# Calculated substitution energy and change in volume per atom of titanium-doped crystals

I calculated the substitution energy and change in volume per atom of 9 titanium-doped crystals with MACE-MPA-0, using MACE 0.3.16, and put the results in the table below.

```json
[
  {"crystal": "MnFeNi6", "crystal structure": "Fm-3m", "defect": "Ti-doped, cell of 32 atoms", "substitution energy (eV)": -1.02, "change in volume (%)": 0.72},
  {"crystal": "NbIr", "crystal structure": "P4/mmm", "defect": "Ti-doped, cell of 32 atoms", "substitution energy (eV)": -0.41, "change in volume (%)": -0.47},
  {"crystal": "NbAs", "crystal structure": "I4_1md", "defect": "Ti-doped, cell of 36 atoms", "substitution energy (eV)": -0.41, "change in volume (%)": -0.05},
  {"crystal": "Hf5GaSn3", "crystal structure": "P6_3/mcm", "defect": "Ti-doped, cell of 36 atoms", "substitution energy (eV)": 0.03, "change in volume (%)": -0.66},
  {"crystal": "YScInN3", "crystal structure": "Imm2", "defect": "Ti-doped, cell of 30 atoms", "substitution energy (eV)": 0.14, "change in volume (%)": -2.40},
  {"crystal": "HfPtSi", "crystal structure": "Pnma", "defect": "Ti-doped, cell of 24 atoms", "substitution energy (eV)": 0.31, "change in volume (%)": -0.91},
  {"crystal": "Zr5C3N2", "crystal structure": "R-3m", "defect": "Ti-doped, cell of 30 atoms", "substitution energy (eV)": 0.47, "change in volume (%)": -1.19},
  {"crystal": "LuTaO4", "crystal structure": "P2/c", "defect": "Ti-doped, cell of 24 atoms", "substitution energy (eV)": 1.42, "change in volume (%)": -0.77},
  {"crystal": "CaGe2", "crystal structure": "CdI2 type", "defect": "Ti-doped, cell of 27 atoms", "substitution energy (eV)": 1.83, "change in volume (%)": -1.79}
]
```

Of all the entries, Ti-doped CaGe2 comes out with the highest substitution energy (1.83 eV), while the lowest substitution energy belongs to Ti-doped MnFeNi6 (-1.02 eV). I see a tendency for a higher substitution energy to come with a smaller change in volume per atom, with a few entries that don't follow it. It doesn't hold for every pair. For Ti-doped LuTaO4 I get a substitution energy of 1.42 eV and a change in volume per atom of -0.77 %, for Ti-doped YScInN3 a substitution energy of 0.14 eV and a change in volume per atom of -2.40 %, so Ti-doped LuTaO4 has the higher substitution energy but its change in volume per atom is larger. Each defect is neutral, and its energy assumes atoms are exchanged with the pure elements.